For 6 crystals of four elements, we report the density of states near the Fermi level and Fermi velocity as obtained from calculations with PBEsol, run in CP2K. Structural relaxation was done in a separate, earlier step with rev-vdW-DF2, and the values here were computed on the resulting structures.

| crystal | structure | DOS within 0.2 eV of the Fermi level (states/eV per atom) | mean Fermi velocity (×10⁵ m/s) |
|---|---|---|---|
| HfPbAsN | P3m1 | 0.372 | 7.890 |
| ZrPbAsN | P3m1 | 0.406 | 7.352 |
| VPbAsN | P3m1 | 0.492 | 5.898 |
| MnFeAsCl | Pmm2 | 0.617 | 2.683 |
| FePdAsCl | Pmm2 | 0.841 | 2.089 |
| FeNiAsCl | Pmm2 | 0.977 | 1.700 |

The Fermi velocity is highest for HfPbAsN, with 7.890 ×10⁵ m/s, and lowest for FeNiAsCl, with 1.700 ×10⁵ m/s. The order of the crystals by Fermi velocity is the order by density of states near the Fermi level turned around, entry for entry. Splitting the table into the 3 crystals that contain lead and all others gives mean Fermi velocities of 7.047 ×10⁵ m/s and 2.157 ×10⁵ m/s, respectively.